Calculated elastic constant C13 and shear modulus of crystals that contain nitrogen

This table holds calculated values of the elastic constant C13 and shear modulus for 10 crystals that contain nitrogen. All calculations used PET-OMat-S+D3(BJ) and were run in UPET.

```json
[
  {"crystal": "CdSiN2", "structure": "R3m", "C13 (GPa)": 89, "shear modulus (GPa)": 62},
  {"crystal": "ScInN2", "structure": "P-4m2", "C13 (GPa)": 111, "shear modulus (GPa)": 44},
  {"crystal": "Ti3Si3N8", "structure": "R-3m", "C13 (GPa)": 161, "shear modulus (GPa)": 99},
  {"crystal": "Sc2Ga3InN6", "structure": "P3m1", "C13 (GPa)": 92, "shear modulus (GPa)": 118},
  {"crystal": "Y2InN3", "structure": "P-3m1", "C13 (GPa)": 89, "shear modulus (GPa)": 95},
  {"crystal": "MgZrN2", "structure": "R-3m", "C13 (GPa)": 71, "shear modulus (GPa)": 131},
  {"crystal": "Si3Ge3N8", "structure": "R3", "C13 (GPa)": 114, "shear modulus (GPa)": 121},
  {"crystal": "YScIn2N4", "structure": "P4mm", "C13 (GPa)": 118, "shear modulus (GPa)": 107},
  {"crystal": "Si3N4", "structure": "P6_3/m", "C13 (GPa)": 113, "shear modulus (GPa)": 118},
  {"crystal": "Ge3N4", "structure": "P6_3/m", "C13 (GPa)": 85, "shear modulus (GPa)": 79}
]
```

The elastic constant C13 does not follow the shear modulus in any clear way in this set. MgZrN2 has the highest shear modulus in the table, 131 GPa, and ScInN2 the lowest, 44 GPa.